# Change in volume per atom, substitution energy and distance to the site's neighbours in aluminium-doped crystals

This table covers 10 aluminium-doped crystals. It gives their change in volume per atom, substitution energy and distance to the site's neighbours, calculated with PBEsol. The program was the unnamed code.

```
crystal   crystal structure                      defect  change in volume (%)  substitution energy (eV)  mean distance to neighbours (Å)
WSiGe                  I4mm  Al-doped, cell of 27 atoms                 0.502                       0.0                            2.681
Ge7SnC4                  Cm  Al-doped, cell of 36 atoms                -0.221                      -1.0                            2.069
Si3As4                 P31c  Al-doped, cell of 28 atoms                 0.344                      -0.6                            2.470
WSiC2                   R3m  Al-doped, cell of 28 atoms                 1.148                       0.2                            2.021
ScAgSn                P-62m  Al-doped, cell of 27 atoms                -1.353                       0.1                            2.748
Ti                      hcp  Al-doped, cell of 36 atoms                -0.284                      -0.9                            2.846
Si9Ge                   R3m  Al-doped, cell of 40 atoms                 0.644                       1.0                            2.425
PbO2                   Pa-3  Al-doped, cell of 48 atoms                -2.718                      -3.3                            1.950
Sc2GeTe4              I-4m2  Al-doped, cell of 35 atoms                -0.460                      -0.1                            2.848
Si4GeC2                 R3m  Al-doped, cell of 42 atoms                -0.409                       0.6                            2.366
```

In this table the change in volume per atom and the distance to the site's neighbours show no clear relation. We treat neutral defects only. The reference for exchanged atoms is the pure elements.